Calculated density, volume per atom and formation energy for 9 crystals of space group P4/mmm. Method: PBE+D3(BJ). Code: VASP 6.6.1. Not computed: mean atomic mass. It is fixed by the formula. Some of these crystals exist only on paper. Whether all of them can be made is not shown by these calculations.

| crystal | density (g/cm³) | mean atomic mass (u) | volume per atom (Å³) | formation energy (eV/atom) |
|---|---|---|---|---|
| LiCuF2 | 4.28 | 27.12 | 10.531 | -1.788 |
| Mg2ZnCdO4 | 5.60 | 36.30 | 10.762 | -1.919 |
| MgPbF6 | 3.92 | 43.19 | 18.296 | -2.305 |
| Sr2CaPbO | 5.68 | 87.70 | 25.639 | -1.551 |
| Cs2CaH2Cl2 | 2.95 | 54.12 | 30.506 | -1.352 |
| K3HI2 | 2.48 | 62.02 | 41.607 | -1.120 |
| MnI2 | 4.05 | 102.91 | 42.199 | -0.288 |
| MgI2 | 3.26 | 92.70 | 47.248 | -0.840 |
| Rb3HI2 | 2.99 | 85.20 | 47.288 | -1.124 |

Crystals with a higher mean atomic mass mostly have a higher formation energy too. Not without exceptions. MgPbF6 and LiCuF2 go against this. Mean atomic mass: 43.19 u for MgPbF6, 27.12 u for LiCuF2. Formation energy: -2.305 eV/atom for MgPbF6, -1.788 eV/atom for LiCuF2. So MgPbF6 has the higher mean atomic mass but the lower formation energy. Same for Sr2CaPbO and K3HI2. Sr2CaPbO has the higher mean atomic mass, 87.70 u against 62.02 u. Its formation energy of -1.551 eV/atom is still lower than the -1.120 eV/atom of K3HI2. The formation energy of MnI2 is the highest here, -0.288 eV/atom. That of MgPbF6 is the lowest, -2.305 eV/atom.